## Values of effective electron mass and minimum direct gap for crystals that contain magnesium

Calculated effective electron mass and minimum direct gap are given here for 14 crystals that contain magnesium. The method is PW91, and the program is SIESTA 5.4.2. Relaxation of the structures was done separately, with PBEsol. Unlike the other columns, the mean atomic mass follows directly from the formula.

| crystal | mean atomic mass (u) | electron mass (mₑ) | minimum direct gap (eV) |
|---|---|---|---|
| MgZnSiO4 (Imma) | 26.0 | 0.342 | 3.11 |
| Mg2Zn3Se2S3 (R3m) | 49.9 | 0.177 | 2.15 |
| MgCd3Sn2O8 (Pm) | 51.9 | 0.175 | 0.98 |
| Mg2ZrTiO6 (Pmm2) | 28.4 | 0.488 | 3.05 |
| Mg2ZrGeO6 (Pmm2) | 30.8 | 0.402 | 2.95 |
| Mg4ZnO5 (R-3m) | 24.3 | 0.359 | 3.55 |
| MgCdSnO3 (P3m1) | 50.6 | 0.327 | 0.74 |
| Mg4ZnO5 (I4/mmm) | 24.3 | 0.337 | 3.71 |
| Mg2ZrSiO6 (Pmm2) | 26.4 | 0.415 | 3.34 |
| Mg2Cd2Te3Se (C2) | 91.9 | 0.134 | 1.58 |
| MgZnCd2S4 (P3m1) | 55.3 | 0.170 | 1.73 |
| Mg4CdS5 (I-4m2) | 37.0 | 0.248 | 2.84 |
| Mg2ZrTiO6 (P4/mmm) | 28.4 | 0.285 | 1.10 |
| Mg4CdO5 (I4/mmm) | 29.0 | 0.323 | 2.87 |

The effective electron mass ranges from 0.134 mₑ for Mg2Cd2Te3Se to 0.488 mₑ for Mg2ZrTiO6 (Pmm2). In most pairs of crystals, the one with the higher mean atomic mass has the smaller effective electron mass. The tendency fails for Mg2ZrTiO6 (Pmm2) and Mg4ZnO5 (I4/mmm). The mean atomic mass is 28.4 u for Mg2ZrTiO6 (Pmm2) and 24.3 u for Mg4ZnO5 (I4/mmm). The effective electron mass is 0.488 mₑ for Mg2ZrTiO6 (Pmm2) and 0.337 mₑ for Mg4ZnO5 (I4/mmm), so that of Mg2ZrTiO6 (Pmm2) is larger. Another departure from the tendency involves Mg2ZrGeO6 and Mg2ZrTiO6 (P4/mmm). Of the two, Mg2ZrGeO6 has the higher mean atomic mass (30.8 u versus 28.4 u). Its effective electron mass is larger, however, with 0.402 mₑ versus 0.285 mₑ for Mg2ZrTiO6 (P4/mmm). In the table, 10 crystals contain oxygen. Their mean effective electron mass is 0.345 mₑ, against 0.182 mₑ for the rest. The mean atomic mass hardly separates Mg2Zn3Se2S3 (49.9 u) from MgCdSnO3 (50.6 u). The effective electron mass does, at 0.177 mₑ against 0.327 mₑ.